Below are calculated band gap, electron affinity and ionisation energy for 10 films that contain oxygen. The calculations used optB88-vdW and ran in SIESTA 5.4.2. These calculations start from structures that were already relaxed with r2SCAN.

| crystal | crystal structure | film | band gap (eV) | electron affinity (eV) | ionisation energy (eV) |
|---|---|---|---|---|---|
| NbNiO4(001) | P2/c | 5.0 Å | 0.3 | 6.470 | 6.728 |
| Al4CO4(010) | Cmc2_1 | 8.6 Å | 0.5 | 5.209 | 5.687 |
| LaZnSbO(100) | P4/nmm | 4.2 Å | 0.7 | 2.892 | 3.564 |
| TaNO(001) | C2/m | 6.4 Å | 1.9 | 4.191 | 6.098 |
| MgZnO2(010) | Pmc2_1 | 5.6 Å | 2.2 | 3.076 | 5.317 |
| Sr2TiSnO6(100) | P4/mbm | 11.3 Å | 2.3 | 3.873 | 6.187 |
| TaInO4(001) | P2/c | 10.4 Å | 2.7 | 4.093 | 6.757 |
| YClO(100) | P4/nmm | 5.8 Å | 3.8 | 2.224 | 6.069 |
| MgHf2O5(001) | Cmcm | 15.5 Å | 3.9 | 1.645 | 5.505 |
| Y2O3(0001) | P-3m1 | 17.4 Å | 4.3 | 2.114 | 6.421 |

As a rule, the band gap goes down as the electron affinity goes up. It is a tendency, not a law. The tendency does not hold for TaInO4(001) and LaZnSbO(100). With 4.093 eV against 2.892 eV, TaInO4(001) has the larger electron affinity, but with 2.7 eV against 0.7 eV, its band gap is larger. The electron affinity ranges from 1.645 eV for MgHf2O5(001) up to 6.470 eV for NbNiO4(001).